## Point defects in crystals that contain tantalum: calculated distance to the site's neighbours and change in volume per atom

The distance to the site's neighbours and change in volume per atom of 15 point defects in crystals that contain tantalum are listed in the table below. All values were calculated at the SevenNet-0 level with SevenNet 0.13.0.

| crystal | crystal structure | defect | mean distance to neighbours (Å) | change in volume (%) |
|---|---|---|---|---|
| TiTaAl6 | Cmmm | Sn-doped, cell of 32 atoms | 2.91 | 1.67 |
| YTaSi2 | Pmc2_1 | 25% Hf | 2.84 | 1.78 |
| TaPt3 | Pmmn | 4.17% Zn | 2.80 | -0.26 |
| Ta2Nb2AsP3 | C2 | 16.7% Si | 2.61 | 0.81 |
| Ta2Co | I4/mcm | 12.5% Fe, −1% biaxial strain in the (001) plane | 2.57 | 0.03 |
| TaCo6W | P-6m2 | 16.7% Ni, +0.75% biaxial strain in the (0001) plane | 2.55 | 0.24 |
| TaSiC2 | P3m1 | 5.56% As | 2.42 | 3.27 |
| Hf2TaNbC4 | P2/m | 6.25% B | 2.32 | 0.68 |
| HfTaC2 | R-3m | 25% Sc | 2.31 | 1.49 |
| HfTa2C3 | I4/mmm | Mo-doped, cell of 30 atoms | 2.24 | -1.04 |
| TiTa2CN2 | Pm | 16.7% B | 2.21 | 0.50 |
| TaMoN2 | P3m1 | 25% C | 2.21 | 2.47 |
| Ta2NiO6 | P4_2/mnm | Ga-doped, cell of 36 atoms | 2.03 | -0.53 |
| TaNb3O8 | Cmmm | N-doped, cell of 24 atoms | 1.99 | 0.40 |
| TaNbAl2N4O2 | P1 | 12.5% C | 1.96 | 1.93 |

No consistent trend linking the distance to the site's neighbours to the change in volume per atom can be identified from the values listed. Among the crystals considered, TaSiC2 with 5.56% As has the largest change in volume per atom, at 3.27 %, while the smallest change in volume per atom, -1.04 %, is obtained for Mo-doped HfTa2C3.